# Volume per atom and formation energy computed for a set of crystals that contain tantalum

Computed values of the volume per atom and formation energy are given for 6 crystals that contain tantalum. We used PBE+D3(BJ)-ATM+SOC within the unnamed code.

```
crystal   structure  volume per atom (Å³)  formation energy (eV/atom)
TaV           P-3m1                  15.9                      0.3553
ZrHfTaN3       P3m1                  11.3                     -1.5389
HfTa          P-3m1                  19.9                      0.2437
ScTa          P-3m1                  20.0                      0.1977
TiTa          P-3m1                  17.5                      0.1469
ZrTa          P-3m1                  20.0                      0.2382
```

The volume per atom varies without a steady direction in TiTa 17.5 Å³, ZrTa 20.0 Å³, HfTa 19.9 Å³, where one element goes down its group. The table gives no clear link between the formation energy and the volume per atom.